Values of mean nearest-neighbour distance, minimum direct gap, effective electron mass and formation energy are given for 7 crystals of space group I4/m. All were calculated with PBEsol in Quantum ESPRESSO.

| crystal | mean nearest-neighbour distance (Å) | minimum direct gap (eV) | electron mass (mₑ) | formation energy (eV/atom) |
|---|---|---|---|---|
| CsNa2ScF6 | 2.1915 | 5.25 | 0.583 | -3.115 |
| Zr4HfO10 | 2.1865 | 3.67 | 0.795 | -3.522 |
| Sr2ZrHfO6 | 2.1754 | 3.98 | 0.679 | -3.438 |
| Sr2ZrSnO6 | 2.1668 | 4.11 | 0.514 | -2.876 |
| Sr2TiSnO6 | 2.0868 | 3.08 | 0.630 | -2.796 |
| La2AlGaO6 | 2.0198 | 3.64 | 0.607 | -3.093 |
| Mg2ZrTiO6 | 2.0061 | 2.59 | 0.357 | -2.813 |

Crystals with a larger minimum direct gap tend to have a larger mean nearest-neighbour distance. The tendency does not hold in every case. Compare Sr2ZrSnO6 and Zr4HfO10: the former has the larger minimum direct gap (4.11 eV against 3.67 eV), but its mean nearest-neighbour distance is smaller (2.1668 Å against 2.1865 Å). Mg2ZrTiO6 has the smallest mean nearest-neighbour distance in the table, at 2.0061 Å. The largest mean nearest-neighbour distance, 2.1915 Å, is found for CsNa2ScF6.